# Band gaps of crystals of space group Fdd2

The table below lists the band gaps of 9 crystals of space group Fdd2, calculated with PBE in GPAW 26.7.0. The crystal structures had been relaxed beforehand with PBEsol, a different method from the one used here. The column with the mean atomic mass is derived from the formula, not from the calculated results.

| crystal | band gap (eV) | mean atomic mass (u) |
|---|---|---|
| ZrHfN2 | 0.00 | 74 |
| P2O5 | 5.55 | 20 |
| NaBiS2 | 0.85 | 74 |
| TiSiGe | 0.00 | 50 |
| NaLiH4N2 | 2.36 | 8 |
| As2O5 | 2.25 | 33 |
| NiCu | 0.00 | 61 |
| LiAgH4N2 | 2.78 | 18 |
| SnSe2 | 1.08 | 92 |

Mean atomic mass and band gap run roughly against each other: the crystals with a higher mean atomic mass mostly have a smaller band gap. A counterexample is given by SnSe2 and TiSiGe. Although SnSe2 has the higher mean atomic mass (92 u against 50 u), a larger band gap is obtained for it (1.08 eV against 0.00 eV).